Calculated density and mean nearest-neighbour distance of crystals of space group Pm

The table lists the density and mean nearest-neighbour distance of 17 crystals of space group Pm, calculated with MACE-MPA-0 in MACE. The mean atomic mass is not a result of the calculations. It follows from the chemical formula.

<table>
<tr><th>crystal</th><th>density (g/cm³)</th><th>mean atomic mass (u)</th><th>mean nearest-neighbour distance (Å)</th></tr>
<tr><td>W4Si7Ge</td><td>10.14</td><td>83.72</td><td>2.603</td></tr>
<tr><td>GaInSbP</td><td>4.99</td><td>84.32</td><td>2.550</td></tr>
<tr><td>Zr2HfPdSi4</td><td>7.11</td><td>72.46</td><td>2.544</td></tr>
<tr><td>Al5Ga2InSb2As6</td><td>4.39</td><td>67.64</td><td>2.509</td></tr>
<tr><td>Co6NiRu</td><td>9.34</td><td>64.17</td><td>2.484</td></tr>
<tr><td>CoPd5SiGe2</td><td>9.52</td><td>84.93</td><td>2.456</td></tr>
<tr><td>Ti2PdPtSi4</td><td>7.26</td><td>63.70</td><td>2.444</td></tr>
<tr><td>Pd3IrSi4</td><td>8.79</td><td>77.98</td><td>2.438</td></tr>
<tr><td>Ti2NiPtSi4</td><td>6.51</td><td>57.73</td><td>2.384</td></tr>
<tr><td>GaAlP2</td><td>3.16</td><td>39.66</td><td>2.380</td></tr>
<tr><td>Ni2PdPtSi2Ge2</td><td>8.97</td><td>77.54</td><td>2.371</td></tr>
<tr><td>Co3PdSi2Ge2</td><td>7.63</td><td>60.58</td><td>2.317</td></tr>
<tr><td>Zr2N2O</td><td>6.49</td><td>45.29</td><td>2.222</td></tr>
<tr><td>CaCdBi4O12</td><td>7.24</td><td>65.58</td><td>2.158</td></tr>
<tr><td>MgSnO2</td><td>4.32</td><td>43.75</td><td>2.051</td></tr>
<tr><td>ZrZnAl2N4</td><td>4.51</td><td>33.32</td><td>1.939</td></tr>
<tr><td>Be3CdO4</td><td>4.28</td><td>25.43</td><td>1.669</td></tr>
</table>

The mean nearest-neighbour distance is largest for W4Si7Ge, at 2.603 Å, and smallest for Be3CdO4, at 1.669 Å. The table shows a tendency for the mean nearest-neighbour distance to rise with the mean atomic mass. Although Ni2PdPtSi2Ge2 has a higher mean atomic mass than Co6NiRu (77.54 u and 64.17 u), its mean nearest-neighbour distance of 2.371 Å is smaller than the 2.484 Å of Co6NiRu. Another exception concerns CaCdBi4O12 and Ti2NiPtSi4. The mean atomic mass of CaCdBi4O12, 65.58 u, is higher than that of Ti2NiPtSi4, 57.73 u, yet the mean nearest-neighbour distance of CaCdBi4O12, 2.158 Å, is smaller than that of Ti2NiPtSi4, 2.384 Å.